# Computed Fermi velocity and density of states near the Fermi level of selected crystals that contain aluminium

This table gives the Fermi velocity and density of states near the Fermi level of 20 crystals that contain aluminium, as obtained from r2SCAN calculations carried out in VASP. All structures were taken from an earlier relaxation with PBE.

| crystal | structure | mean Fermi velocity (×10⁵ m/s) | DOS within 0.2 eV of the Fermi level (states/eV per atom) |
|---|---|---|---|
| TiAlNi2 | Heusler | 3.216 | 0.829 |
| TiAlWC | R3m | 3.383 | 0.600 |
| TaAlCoCu | P4mm | 3.642 | 0.608 |
| ZrAl | WC type | 3.643 | 1.082 |
| TaAlWC | R3m | 3.947 | 0.703 |
| HfAlWC | R3m | 4.078 | 0.447 |
| ZrAl | R-3m | 4.173 | 0.833 |
| TiAlCoPt | Pmmm | 4.173 | 0.432 |
| TaAl | R-3m | 5.026 | 0.578 |
| MnAl2Cu | P4/mmm | 5.399 | 0.382 |
| TiAl3 | Imm2 | 5.569 | 0.403 |
| AlCoRuSn | P4mm | 5.790 | 0.287 |
| MnAlInCu | P4mm | 5.801 | 0.378 |
| Al2PBr | R-3m | 6.742 | 0.404 |
| Al2PN | R-3m | 8.213 | 0.176 |
| AlInBi2 | R-3m | 8.257 | 0.588 |
| AlCdNiCu | F-43m | 8.685 | 0.377 |
| AlCuAg | R3m | 9.390 | 0.293 |
| AlPb3 | P-6m2 | 9.932 | 0.542 |
| Al2Cu | antifluorite | 11.859 | 0.273 |

At the two ends of the range in density of states near the Fermi level are ZrAl (WC type), with 1.082 states/eV per atom, and Al2PN, with 0.176 states/eV per atom. In most cases, a higher Fermi velocity goes together with a lower density of states near the Fermi level. AlPb3 is an exception to this trend: its Fermi velocity is higher than that of AlCoRuSn (9.932 ×10⁵ m/s against 5.790 ×10⁵ m/s), yet its density of states near the Fermi level is higher (0.542 states/eV per atom against 0.287 states/eV per atom).